**Calculated elastic constant C12 and lattice parameter a for crystals of space group Pa-3**

Let's look at 10 crystals of space group Pa-3. We use VASP with PBE to calculate their elastic constant C12 and lattice parameter a, and the table sums them up.

```
crystal,C12 (GPa),a (Å)
FeS2,36.1,5.4043
RuS2,58.3,5.6455
NiAs2,53.9,5.7962
CdS2,45.5,6.4042
RuTe2,47.5,6.4607
GaP,35.8,6.7453
GaAs,32.5,7.0508
MgTe2,24.4,7.1049
InAs,30.8,7.5634
CaTe2,19.8,7.6034
```

If we scan the elastic constant C12 column, RuS2 comes out on top and CaTe2 ends up at the bottom. When the elastic constant C12 goes up, the lattice parameter a mostly goes down. Compare NiAs2 with FeS2. With 53.9 GPa against 36.1 GPa, NiAs2 has the higher elastic constant C12, yet its lattice parameter a of 5.7962 Å comes out larger than the 5.4043 Å we find for FeS2. FeS2 and GaP have almost the same elastic constant C12, 36.1 GPa and 35.8 GPa, but their lattice parameter a differs clearly: 5.4043 Å against 6.7453 Å. We get a mean elastic constant C12 of 46.6 GPa for the 3 crystals that contain sulfur and 35.0 GPa for all the others.